**Calculated net spin moments per atom of crystals that contain iron**

Calculated values of the net spin moments per atom are presented for 15 crystals that contain iron. The calculations were carried out with Quantum ESPRESSO 7.5 at the WC level. The geometries used here were obtained from earlier relaxations with PBEsol. The mean atomic mass listed in the table is obtained from the composition alone and not from the calculations.

| crystal | net moment per atom (μB) | mean atomic mass (u) |
|---|---|---|
| Fe2CoNi (P4/mmm) | 1.972 | 57.33 |
| Fe2CoPt (I4/mmm) | 1.814 | 91.43 |
| Fe3Ni (Cu3Au type) | 1.765 | 56.56 |
| FePd (P4/mmm) | 1.641 | 81.13 |
| Fe3O4 (Fd-3m) | 1.263 | 33.08 |
| Ga2Fe6C (P4/mmm) | 1.136 | 54.06 |
| LiGa4Fe6 (R-3m) | 1.053 | 56.45 |
| MnFeC2O6 (R-3) | 0.900 | 23.08 |
| ScFeBi2O6 (R3) | 0.500 | 61.48 |
| AlFeBi2O6 (R3) | 0.500 | 59.68 |
| FeAs (NiAs type) | 0.476 | 65.38 |
| CaFe4Sb12 (Im-3) | 0.116 | 101.45 |
| Fe2RuBiO6 (R3) | 0.100 | 51.77 |
| Fe2SnPbO6 (R3) | 0.000 | 53.36 |
| MnAlFe2 (Heusler) | 0.000 | 48.40 |

Comparison of the net spin moment per atom with the mean atomic mass reveals no consistent trend across these crystals. A mean net spin moment per atom of 0.367 μB is obtained for the 3 crystals that contain bismuth, as opposed to 1.011 μB for the rest of the set.